### Computed values for crystals that contain tin: band gap, density and volume per atom

Using Quantum ESPRESSO with PBEsol, the band gap, density and volume per atom were calculated for 10 crystals that contain tin, and the results are gathered in the table. Only the mean atomic mass is not computed here. It is fixed by the formula of each crystal.

```
crystal     structure  band gap (eV)  mean atomic mass (u)  density (g/cm³)  volume per atom (Å³)
Ag2HgSnSe4      I-42m            0.0                106.37              6.5                27.247
Ag5Au4Sn3        P3m1            0.0                140.28             12.6                18.535
ScSnSbTe4        F222            0.0                113.69              6.0                31.297
NaSn2          I4/mmm            0.0                 86.80              5.4                26.865
CdSnPbS3         P3m1            0.3                 89.08              6.5                22.894
GeSn2N4        P2_1/m            0.6                 52.30              5.7                15.155
HfSn3O8         P-4m2            1.3                 55.22              8.1                11.320
HfTiSn2O6        Amm2            2.0                 55.98              7.0                13.274
SrSnO3            R-3            2.9                 50.87              5.8                14.637
SnPbF4         C222_1            3.1                 66.98              6.3                17.544
```

The 3 crystals that contain oxygen have a mean band gap of 2.1 eV, compared with 0.6 eV for the rest. Looking down the table, the crystals with a larger volume per atom mostly show a smaller band gap. Not every crystal follows this pattern. Compare SnPbF4 and HfSn3O8, whose volume per atom values are 17.544 Å³ and 11.320 Å³, respectively. Although the volume per atom of SnPbF4 is larger, its band gap (3.1 eV) is larger than that of HfSn3O8 (1.3 eV).